Listed here are 14 point defects in crystals that contain arsenic with their defect formation energy and outward shift of the neighbours, as calculated with PBE in GPAW.

| crystal | crystal structure | defect | defect formation energy (eV) | mean outward shift of neighbours (Å) |
|---|---|---|---|---|
| Ga4Sb3As | Amm2 | As-on-Sb antisite (site 1 of 2), cell of 32 atoms | -0.29 | -0.13 |
| In2AsP | R3m | As-on-P antisite, cell of 28 atoms | 0.00 | 0.07 |
| Al8As5P3 | Cm | As-on-P antisite (site 2 of 3), cell of 32 atoms | 0.27 | 0.06 |
| AlGa2As3 | P3m1 | Ga-on-Al antisite, cell of 24 atoms | 0.28 | 0.01 |
| Bi3As5 | R3m | Bi-on-As antisite (next to 3 Bi), cell of 32 atoms | 0.58 | 0.17 |
| AlGeAsSe | P4/mmm | As-on-Se antisite, cell of 32 atoms | 0.63 | -0.06 |
| Ge3As4 | P-43m | Ge-on-As antisite, cell of 28 atoms | 0.68 | -0.04 |
| GaAs | Pa-3 | As vacancy, cell of 31 atoms | 1.49 | -0.17 |
| BeGeAsP | Pm | P vacancy (next to 3 Be and 1 Ge), cell of 31 atoms | 1.90 | 0.26 |
| Al4AsP3 | Cm | As-on-Al antisite (site 1 of 4), cell of 48 atoms | 2.48 | 0.14 |
| Ga2InAs3 | P3m1 | Ga vacancy (site 1 of 2), cell of 23 atoms | 3.06 | -0.19 |
| AlAs | zinc blende | As-on-Al antisite, cell of 54 atoms | 3.11 | 0.13 |
| AlGa4As5 | Cm | Ga vacancy (site 3 of 4), cell of 29 atoms | 3.42 | -0.22 |
| Al2AsP | P-4m2 | Al vacancy, cell of 31 atoms | 4.51 | -0.07 |

The outward shift of the neighbours ranges from -0.22 Å for the Ga vacancy in AlGa4As5 to 0.26 Å for the P vacancy in BeGeAsP. Sorting the crystals by defect formation energy brings no clear order into their outward shift of the neighbours. With defect formation energies of 3.06 eV and 3.11 eV, the Ga vacancy in Ga2InAs3 and the As-on-Al antisite in AlAs are almost alike in this respect. Their outward shifts of the neighbours, -0.19 Å and 0.13 Å, are not. A mean outward shift of the neighbours of -0.14 Å for the 5 crystals that contain gallium stands against a mean of 0.07 Å for all others. I treat the defects as neutral and take their energies for atoms exchanged with the pure elements.